For 14 crystals that contain hafnium, the table gives the band gap and effective hole mass. These are calculated values, obtained with LAK in VASP 6.6.1. All calculations start from structures relaxed with PBE. The mean atomic mass is included for reference and follows from the formula, not from any calculation.

```
crystal             band gap (eV)  mean atomic mass (u)  hole mass (mₑ)
HfSiC2 (P6_3mc)             1.578                 57.65            0.55
HfGeSn2N4 (Cm)              1.663                 68.07            0.58
Zr3Hf2O10 (R-3m)            4.024                 52.71            0.72
Hf2SiN4 (I-42d)             2.209                 63.01            1.02
Ba3HfTi2O9 (P4mm)           2.227                 55.35            1.24
NaLaHf2O6 (Amm2)            4.471                 61.49            1.47
ZrHf2SnO8 (Pm)              3.404                 57.91            1.52
HfTiO4 (Pnc2)               3.698                 48.39            1.63
HfGeO4 (Pnc2)               3.902                 52.52            1.70
HfGeO4 (P2_1/c)             3.249                 52.52            1.86
HfSi2GeO8 (I-4m2)           2.118                 36.27            2.07
HfAl2GeO6 (P4/mmm)          2.542                 40.11            2.16
HfSiO4 (Pmmm)               2.667                 45.10            2.45
HfSiO4 (I4_1/amd)           5.989                 45.10            2.46
```

In general, crystals with a larger effective hole mass have a lower mean atomic mass, although the relation is only approximate. One exception is Hf2SiN4, with an effective hole mass of 1.02 mₑ and a mean atomic mass of 63.01 u, compared with HfSiC2, with an effective hole mass of 0.55 mₑ and a mean atomic mass of 57.65 u. Its effective hole mass is larger, but its mean atomic mass is higher. Of all the crystals listed, HfSiO4 (I4_1/amd) has the largest effective hole mass (2.46 mₑ) and HfSiC2 the smallest (0.55 mₑ).